### Distance to the site's neighbours, density of states near the Fermi level and change in volume per atom calculated for point defects in crystals that contain zirconium

This memo collects calculated distance to the site's neighbours, density of states near the Fermi level and change in volume per atom for 7 point defects in crystals that contain zirconium. The calculations were run with HISS in the unnamed plane-wave code.

```
crystal   crystal structure                      defect  mean distance to neighbours (Å)  DOS within 0.4 eV of the Fermi level (states/eV per atom)  change in volume (%)
ZrHf2C2                R-3m  Nb-doped, cell of 35 atoms                             2.32                                                      0.379                  -1.1
Zr5Ge3             P6_3/mcm  Ta-doped, cell of 32 atoms                             3.21                                                      0.396                  -0.9
Zr5Te4                 I4/m   P-doped, cell of 27 atoms                             2.69                                                      0.536                  -0.9
YZrN2                  R-3m  Hf-doped, cell of 28 atoms                             2.26                                                      0.173                  -0.2
Sc9ZrIn2             P4/mmm   Y-doped, cell of 24 atoms                             3.29                                                      0.940                   1.3
Zr5Si3             P6_3/mcm  Sn-doped, cell of 32 atoms                             2.99                                                      0.364                   1.5
Zr3InN2            P6_3/mmc   S-doped, cell of 36 atoms                             2.47                                                      0.321                   2.2
```

The density of states near the Fermi level ranges from 0.173 states/eV per atom for Hf-doped YZrN2 to 0.940 states/eV per atom for Y-doped Sc9ZrIn2. The distance to the site's neighbours and the density of states near the Fermi level mostly move in the same direction. A crystal with a larger distance to the site's neighbours usually also has a higher density of states near the Fermi level. Comparing Ta-doped Zr5Ge3 with P-doped Zr5Te4 shows an exception. The distance to the site's neighbours of Ta-doped Zr5Ge3 is larger (3.21 Å against 2.69 Å), while its density of states near the Fermi level is lower (0.396 states/eV per atom against 0.536 states/eV per atom).